# A look at the band gaps of crystals that contain titanium

Using PySCF and PBEsol, I worked out the band gaps of 13 crystals that contain titanium. The results are gathered in the table. The atomic positions and cells had been relaxed with PBE before I ran these calculations. No calculation lies behind the mean atomic mass. The formula fixes it.

| crystal | structure | band gap (eV) | mean atomic mass (u) |
|---|---|---|---|
| TiTaRu2 | Heusler | 0.00 | 107.7 |
| TiRu | CsCl type | 0.00 | 74.5 |
| TiSnPb2O6 | P4/mmm | 1.99 | 67.7 |
| TiCo | CsCl type | 0.00 | 53.4 |
| TiS | rock salt | 0.00 | 40.0 |
| TiS | zinc blende | 0.00 | 40.0 |
| TiS | NiAs type | 0.00 | 40.0 |
| HfTi3O8 | Cmmm | 1.84 | 37.5 |
| ZrTiO4 | P2_12_12 | 2.60 | 33.8 |
| Ca2ZrTiO6 | P4mm | 2.97 | 31.5 |
| Ti3GeO8 | Cmmm | 1.35 | 28.7 |
| TiO2 | P4_2/nmc | 2.46 | 26.6 |
| TiO2 | P3_221 | 3.24 | 26.6 |

Averaging the band gap gives 2.35 eV for the 7 crystals that contain oxygen and 0.00 eV for all the others. As a rule of thumb, the mean atomic mass and the band gap pull in opposite directions here: where the mean atomic mass is higher, the band gap tends to be smaller. TiSnPb2O6 and TiS (rock salt) break the pattern. With 67.7 u, TiSnPb2O6 has the higher mean atomic mass (against 40.0 u for TiS (rock salt)), while its band gap of 1.99 eV is larger than the 0.00 eV of TiS (rock salt). Likewise, ZrTiO4 has a higher mean atomic mass than Ti3GeO8 (33.8 u and 28.7 u), while the band gap of ZrTiO4, 2.60 eV, is larger than the 1.35 eV of Ti3GeO8.